Calculated band gaps for crystals of space group R-3 that contain oxygen

We run PBEsol calculations in CP2K on 9 crystals of space group R-3 that contain oxygen and collect their band gaps in the table below. The structures we start from come out of an earlier relaxation with r2SCAN, not with the method used here. The mean atomic mass in the table doesn't come from the calculations. We get it straight from the formula.

| crystal | band gap (eV) | mean atomic mass (u) |
|---|---|---|
| AgBiO3 | 0.0 | 73.0 |
| La2MnGaO6 | 0.0 | 49.8 |
| TiMnO3 | 1.5 | 30.2 |
| SiGe3O8 | 1.7 | 31.2 |
| In6WO12 | 1.9 | 56.0 |
| HfCdO3 | 2.9 | 67.8 |
| LiAsO3 | 3.7 | 26.0 |
| ZnSiO3 | 3.8 | 28.3 |
| Na2MgC2O6 | 4.4 | 17.3 |

When the mean atomic mass goes up, the band gap mostly goes down. One exception shows up with HfCdO3 and TiMnO3: HfCdO3 has the higher mean atomic mass (67.8 u against 30.2 u), and still its band gap is larger, 2.9 eV against 1.5 eV.